Below you'll find the band gaps of 10 crystals that contain barium. Everything was calculated in FLEUR MaX-R8.1 at the revPBE level. The structures themselves were relaxed beforehand with PBE. The mean atomic mass is fixed by the formula alone and isn't an output of the calculations.

<table>
<tr><th>crystal</th><th>structure</th><th>mean atomic mass (u)</th><th>band gap (eV)</th></tr>
<tr><td>BaTiO3</td><td>Amm2</td><td>47</td><td>2.403</td></tr>
<tr><td>Ba2ZrTiO6</td><td>Fm-3m</td><td>51</td><td>2.346</td></tr>
<tr><td>Ba2N</td><td>R-3m</td><td>96</td><td>0.000</td></tr>
<tr><td>Ba2ZrTiO6</td><td>P4/mmm</td><td>51</td><td>2.252</td></tr>
<tr><td>BaSi2</td><td>I4_1/amd</td><td>64</td><td>0.000</td></tr>
<tr><td>Ba2AgAuBi2</td><td>P-6m2</td><td>166</td><td>0.000</td></tr>
<tr><td>BaS</td><td>rock salt</td><td>85</td><td>2.355</td></tr>
<tr><td>BaCaSn2O6</td><td>P4/mmm</td><td>51</td><td>0.955</td></tr>
<tr><td>BaAgBi</td><td>P6_3/mmc</td><td>151</td><td>0.000</td></tr>
<tr><td>BaTiO3</td><td>P4mm</td><td>47</td><td>1.839</td></tr>
</table>

Mean atomic mass and band gap mostly pull in opposite directions in this table. It doesn't hold for BaS compared with BaCaSn2O6. Its mean atomic mass is higher (85 u against 51 u), yet its band gap, at 2.355 eV, is larger than that of BaCaSn2O6, at 0.955 eV. There's a further exception with BaTiO3 (P4mm) and Ba2ZrTiO6 (Fm-3m). The mean atomic mass of Ba2ZrTiO6 (Fm-3m) (51 u) is higher than that of BaTiO3 (P4mm) (47 u), and yet the band gap of Ba2ZrTiO6 (Fm-3m), 2.346 eV, is larger than that of BaTiO3 (P4mm), 1.839 eV. Of the crystals listed, 4 contain titanium. Their band gap averages 2.210 eV, against 0.552 eV for the remaining ones.

Not all of these crystals are known to be makeable. Some exist only on paper, and calculations like these don't settle the question.